### Computed mean nearest-neighbour distance, band gap and density for crystals of space group I-42m

Below are mean nearest-neighbour distance, band gap and density of 12 crystals of space group I-42m. The values come from r2SCAN calculations run in GPAW 26.7.0.

| crystal | mean nearest-neighbour distance (Å) | band gap (eV) | density (g/cm³) |
|---|---|---|---|
| ScTi2AuO6 | 2.042 | 1.084 | 6.6 |
| LaYAl2O6 | 2.002 | 4.174 | 5.9 |
| AlCd2AgS4 | 2.371 | 1.780 | 4.4 |
| In2CdSnAs4 | 2.629 | 0.000 | 5.6 |
| ZnAg2GeS4 | 2.332 | 0.980 | 4.7 |
| Cu2HgSiTe4 | 2.595 | 0.341 | 6.4 |
| ScTi2AgO6 | 2.034 | 1.850 | 5.3 |
| Cu2HgSnS4 | 2.364 | 0.000 | 5.6 |
| KScNb2O6 | 2.103 | 0.000 | 5.0 |
| Ga4Bi2SbP | 2.526 | 0.000 | 6.3 |
| CdCu2SiTe4 | 2.593 | 0.745 | 5.8 |
| ScTi2CuO6 | 2.006 | 0.916 | 4.7 |

The table gives no clear connection between mean nearest-neighbour distance and density. Density ranges from 4.4 g/cm³ for AlCd2AgS4 to 6.6 g/cm³ for ScTi2AuO6.

Calculations of this kind leave open whether each crystal can be made. Some of them exist only on paper.